## Results for crystals that contain oxygen, effective hole mass and minimum direct gap

Below are 11 crystals that contain oxygen with their effective hole mass and minimum direct gap. The values were calculated with LDA, using SIESTA. The structures used here were relaxed beforehand with PBE.

```
crystal    structure  hole mass (mₑ)  minimum direct gap (eV)
SrCaTiO4        I4mm           1.408                    2.050
ZrSiGe2O6     P4/mmm           1.492                    1.230
ZrTiGe2O6     P4/mmm           1.543                    1.453
Hf3TiO8         Pmm2           1.673                    2.763
YNbO4           P2/c           1.732                    3.642
HfSiO4        I4_1md           1.743                    2.989
Nb2Pb2O7       Fd-3m           1.788                    1.125
TiSiO4       P-42_1m           1.846                    1.398
CdSi2SnO7         C2           1.971                    2.572
Al2GaInO6         Cm           4.746                    1.884
Ba2ZnHgO4         P2           5.023                    1.638
```

YNbO4 has the largest minimum direct gap in the table (3.642 eV). The smallest minimum direct gap belongs to Nb2Pb2O7 (1.125 eV). The minimum direct gap does not follow the effective hole mass in any clear way in this set.

Some of these crystals exist only on paper, and calculations like these do not tell whether all of them can be made.